**Computed defect formation energy, outward shift of the neighbours and maximum shift of a host atom, point defects in crystals that contain hafnium**

I used SevenNet 0.13.0 with SevenNet-l3i5 to calculate the defect formation energy, outward shift of the neighbours and maximum shift of a host atom of the 11 point defects in crystals that contain hafnium in this table.

| crystal | crystal structure | defect | defect formation energy (eV) | mean outward shift of neighbours (Å) | max. shift of a host atom (Å) |
|---|---|---|---|---|---|
| HfGeSn2O8 | Imm2 | Hf-on-Sn antisite (site 1 of 2), cell of 36 atoms | -5.83 | 0.0 | 0.02 |
| Zr3HfO8 | Pmm2 | Hf-on-Zr antisite (site 1 of 2), cell of 24 atoms | -0.58 | 0.0 | 0.03 |
| Zr2Hf2TiN5 | R3m | Hf-on-Ti antisite, cell of 40 atoms | -0.28 | 0.0 | 0.04 |
| HfRuP | P-62m | P vacancy (next to 6 Hf and 3 Ru), cell of 26 atoms | 3.18 | 0.0 | 0.07 |
| HfMo2 | cubic Laves | Mo vacancy, cell of 23 atoms | 1.67 | -0.1 | 0.10 |
| Hf3TiC4 | Cmmm | Hf vacancy (site 1 of 2), cell of 31 atoms | 8.16 | 0.1 | 0.12 |
| HfNbCN | P4/mmm | Hf vacancy, +1.5% biaxial strain in the (001) plane, cell of 31 atoms | 4.16 | 0.1 | 0.12 |
| HfTiO4 | P2_1 | Hf-on-Ti antisite, cell of 24 atoms | -1.67 | 0.1 | 0.16 |
| Zr2HfTiO8 | I-42m | O vacancy (4-fold site), cell of 23 atoms | 5.54 | -0.1 | 0.35 |
| HfGeO4 | Cmmm | Ge vacancy, cell of 47 atoms | 9.40 | 0.3 | 0.42 |
| Hf3TiO8 | I-42m | Hf vacancy (8-fold site), cell of 23 atoms | 16.23 | 0.2 | 0.53 |

The Hf vacancy in Hf3TiO8 has the highest defect formation energy in the table, 16.23 eV, and the Hf-on-Sn antisite in HfGeSn2O8 has the lowest defect formation energy, -5.83 eV. On the whole, the maximum shift of a host atom is larger where the defect formation energy is higher. One pair that does not fit is the P vacancy in HfRuP (defect formation energy 3.18 eV, maximum shift of a host atom 0.07 Å) and the Hf-on-Ti antisite in HfTiO4 (defect formation energy -1.67 eV, maximum shift of a host atom 0.16 Å). The defect formation energy of the P vacancy in HfRuP is higher, and still its maximum shift of a host atom is smaller. Neutral defects only. The pure elements are the reservoir for the atoms exchanged.